Results for crystals with the rutile structure that contain oxygen: band gaps

For 8 crystals with the rutile structure that contain oxygen, band gaps were calculated with PW91 using FLEUR. The results are given below. Structures used here come from an earlier relaxation with PBE. Mean atomic mass is given for reference and is fixed by the formula of each crystal.

```
crystal	band gap (eV)	mean atomic mass (u)
SiO2	5.06	20
TiO2	1.83	27
VO2	0.00	28
GeO2	1.17	35
NbO2	0.00	42
SnO2	0.63	50
TaO2	0.00	71
WO2	0.00	72
```

The data show a tendency for mean atomic mass to decrease as band gap increases: entries with a larger band gap mostly have a lower mean atomic mass. SnO2 and VO2 do not follow this tendency. SnO2 has the larger band gap (0.63 eV against 0.00 eV), but its mean atomic mass is higher (50 u against 28 u).